## Computed band gap and surface energy for films that contain aluminium

All values in the table were calculated with PBEsol in the unnamed plane-wave code and give the band gap and surface energy of 10 films that contain aluminium.

| crystal | crystal structure | film | band gap (eV) | surface energy (J/m²) |
|---|---|---|---|---|
| Al3Ni2(11-20) | P-3m1 | 6.0 Å | 0.0 | 1.88 |
| YAl2Si2(11-20) | P-3m1 | 4.2 Å | 0.0 | 1.19 |
| Al5FeCu4(010) | C2/m | 8.0 Å | 0.0 | 1.64 |
| Al6CoNiCu2(11-20) | P3m1 | 8.1 Å | 0.0 | 1.71 |
| Al6NiPt3(11-20) | P3m1 | 4.2 Å | 0.0 | 1.67 |
| Al2In2PN3(010) | Cm | 5.3 Å | 0.8 | 1.20 |
| Al5As2P3(010) | Imm2 | 9.8 Å | 0.9 | 0.84 |
| AlGaInP3(110) | C222_1 | 5.3 Å | 1.0 | 0.91 |
| AlP(11-20) | wurtzite | 5.8 Å | 1.2 | 0.97 |
| NbAlO4(010) | Pbcn | 16.9 Å | 2.7 | 1.19 |

As a tendency, a smaller band gap is found together with a higher surface energy. Against this tendency, NbAlO4(010) has a higher surface energy than Al5As2P3(010) (1.19 J/m² and 0.84 J/m²) and still a larger band gap (2.7 eV and 0.9 eV). With almost equal surface energy (1.20 J/m² vs. 1.19 J/m²), Al2In2PN3(010) and NbAlO4(010) still differ clearly in band gap (0.8 eV vs. 2.7 eV).